### Single layers that contain sulfur: minimum direct gap and effective hole mass

The table below lists the minimum direct gap and effective hole mass of 18 single layers that contain sulfur, all calculated with r2SCAN in VASP.

| crystal | minimum direct gap (eV) | hole mass (mₑ) |
|---|---|---|
| MgSnP2S6 | 2.675 | 0.840 |
| GaInS2 | 2.451 | 3.469 |
| HfS2 | 2.444 | 0.270 |
| PbS | 2.119 | 0.193 |
| Al4TeSe2S | 1.977 | 0.260 |
| ZrHfSn2S8 | 1.905 | 0.379 |
| Ga4TeSe2S | 1.898 | 0.227 |
| ScBiSb2S6 | 1.824 | 0.971 |
| In4TeSe2S | 1.739 | 0.276 |
| GeSn2Se3S3 | 1.429 | 0.538 |
| HfSn2Se3S3 | 1.253 | 0.275 |
| YSnSbS4 | 1.139 | 0.367 |
| Sb6Te4Se4S | 1.087 | 0.524 |
| GaSnSbS4 | 0.992 | 0.375 |
| ScGe2SbS5 | 0.959 | 0.514 |
| GaGe2SbS5 | 0.881 | 0.576 |
| Ge3TeSeS4 | 0.810 | 0.404 |
| Ge2SeS3 | 0.653 | 0.355 |

I don't see any clear relation between the minimum direct gap and the effective hole mass in this table. MgSnP2S6 has the largest minimum direct gap in the table (2.675 eV), and Ge2SeS3 has the smallest minimum direct gap (0.653 eV).